For 14 crystals of four elements, the table gives band gaps as calculated with HSEsol in VASP. All structures come from an earlier relaxation with PBE+D3(BJ), a different method. Only the formula is needed for the mean atomic mass, so this column is not a calculated result.

```
crystal     structure  mean atomic mass (u)  band gap (eV)
BiSbI4Cl4        Pmmm                 98.01           0.00
TiPb2Se2S4      P-3m1                 83.16           0.00
VBiAs2Cl2          Pm                 80.11           0.00
W2Mo2TeSe7       P3m1                103.33           0.95
SiPbCS            R3m                 69.84           1.06
NaBiAsBr          R3m                 96.70           1.16
HgPbTeSe       P6_3mc                153.59           0.86
AlGa2InTe4       P3m1                 98.96           0.74
TaGaSe2S2          Pm                 78.79           0.48
W3MoSe4S4          Pm                 90.97           1.28
WMoSe2S2           Pm                 83.64           1.27
CdHgBr2Cl2         Pm                 90.62           2.88
W3MoTe3Se5         Pm                118.76           0.00
ZrTiN2Cl2        P2/m                 39.67           1.90
```

Comparing the band gap with the mean atomic mass row by row gives no clear pattern.